Calculated band gap, surface energy and mean nearest-neighbour distance of films with (10-10) faces

For 6 films with (10-10) faces, the table gives the band gap, surface energy and mean nearest-neighbour distance. The calculations used PW91 as implemented in SIESTA 5.4.2.

| crystal | crystal structure | film | band gap (eV) | surface energy (J/m²) | mean nearest-neighbour distance (Å) |
|---|---|---|---|---|---|
| CuRhO2(10-10) | R-3m | 4.5 Å | 0.000 | 1.1 | 1.871 |
| Rb2SnF6(10-10) | P-3m1 | 10.7 Å | 4.866 | 0.2 | 2.225 |
| HfSi(10-10) | NiAs type | 15.9 Å | 0.000 | 1.4 | 2.693 |
| LiAg(10-10) | NiAs type | 5.1 Å | 0.000 | 0.8 | 2.727 |
| KAgBr2(10-10) | P-3m1 | 3.7 Å | 2.620 | 0.1 | 2.938 |
| BaNaP(10-10) | P-62m | 13.6 Å | 0.838 | 0.7 | 3.065 |

At 1.4 J/m², the surface energy of HfSi(10-10) is the highest in the set. The surface energy of KAgBr2(10-10) is the lowest, at 0.1 J/m². The surface energy tends to be lower in crystals whose band gap is larger. The tendency does not hold for Rb2SnF6(10-10) and KAgBr2(10-10). Although the band gap of Rb2SnF6(10-10) is larger (4.866 eV against 2.620 eV), its surface energy is higher (0.2 J/m² against 0.1 J/m²).